## Band gap and mean nearest-neighbour distance of films that contain yttrium

The table below lists band gap and mean nearest-neighbour distance for 10 films that contain yttrium. All values were calculated with r2SCAN in the unnamed plane-wave code.

```
crystal,crystal structure,film,band gap (eV),mean nearest-neighbour distance (Å)
YPO4(110),I4_1/amd,12.2 Å,5.5,1.67
YNbO4(010),C2/c,10.9 Å,3.9,1.93
Y2ScAlO6(11-20),P-6m2,7.1 Å,3.7,1.96
Cs2YAgF6(110),Fm-3m,13.3 Å,3.2,2.36
Y2ZnNiO6(11-20),R-3,5.4 Å,0.7,1.94
Y3In2N5(11-20),R-3m,5.2 Å,0.3,2.19
YMgAg(10-10),P-62m,6.5 Å,0.0,2.89
YSc4N5(100),C2/m,4.7 Å,0.0,2.02
YInN2(110),P4/mmm,9.5 Å,0.0,2.33
Y2ZnPt(110),P4/mmm,7.5 Å,0.0,2.96
```

Crystals with a larger mean nearest-neighbour distance mostly have a smaller band gap. It is a tendency, not a strict rule. Compare Cs2YAgF6(110) with YSc4N5(100). Cs2YAgF6(110) has the larger mean nearest-neighbour distance of the two, 2.36 Å against 2.02 Å. Its band gap is still larger, 3.2 eV against 0.0 eV. The mean nearest-neighbour distance ranges from 1.67 Å for YPO4(110) to 2.96 Å for Y2ZnPt(110).